**Calculated band gap and surface energy for films with (110) faces**

For 11 films with (110) faces, the table gives the band gap and surface energy calculated with r2SCAN+D3(BJ)-ATM in the unnamed plane-wave code.

```
crystal        crystal structure    film  band gap (eV)  surface energy (J/m²)
HfSiO4(110)             I4_1/amd   7.0 Å          4.875                   1.65
ThSiO4(110)             I4_1/amd   5.0 Å          4.374                   1.35
Ca2Ge3O8(110)               C2/m  10.3 Å          3.756                   1.13
HC2N3(110)                Cmc2_1  11.6 Å          3.369                   0.45
Mg3Zn2O5(110)             I4/mmm   4.2 Å          2.729                   1.14
GeO2(110)                 rutile  15.7 Å          2.226                   1.37
Cs2PtBr6(110)              Fm-3m   3.8 Å          2.082                   0.19
Rb2Se(110)          antifluorite  11.5 Å          2.027                   0.29
K2O(110)            antifluorite   6.7 Å          1.324                   0.51
AlCuSe2(110)               I-42d   6.0 Å          0.921                   0.55
WSiGe(110)                  I4mm   7.0 Å          0.000                   2.36
```

With 2.36 J/m², WSiGe(110) has the highest surface energy listed, while Cs2PtBr6(110) has the lowest at 0.19 J/m². Surface energy shows no clear dependence on band gap here. A mean surface energy of 1.79 J/m² is found for the 3 crystals that contain silicon, against 0.70 J/m² for the others.